The table below covers 13 crystals of space group R3m. Its columns give the c-axis Drude plasma energies. None of these values was measured. They come from PBEsol calculations in the unnamed code. The mean atomic mass is not a calculated result. It follows from the formula.

```
crystal   mean atomic mass (u)  c-axis Drude plasma energy (eV)
TiNbMoC2                  52.1                             4.10
TaSiC2                    58.3                             3.91
TiTaC                     80.3                             5.10
ZrNbCN                    52.5                             5.22
ZrTiCN                    41.3                             6.28
HfTiC                     79.5                             3.12
Nb2AlC                    56.2                             2.33
Ti2AlC                    33.7                             1.53
ZrHfN2                    74.4                             5.17
TaMoC2                    75.2                             4.84
In2SbN                    91.4                             3.01
Ti2AlN                    34.2                             2.82
Hf2InC                   121.0                             1.49
```

- The highest c-axis Drude plasma energy belongs to ZrTiCN (6.28 eV). The lowest c-axis Drude plasma energy belongs to Hf2InC (1.49 eV).
- There is no clear link between the c-axis Drude plasma energy and the mean atomic mass here.
- The mean c-axis Drude plasma energy is 5.56 eV for the 3 crystals that contain zirconium. It is 3.23 eV for all the others.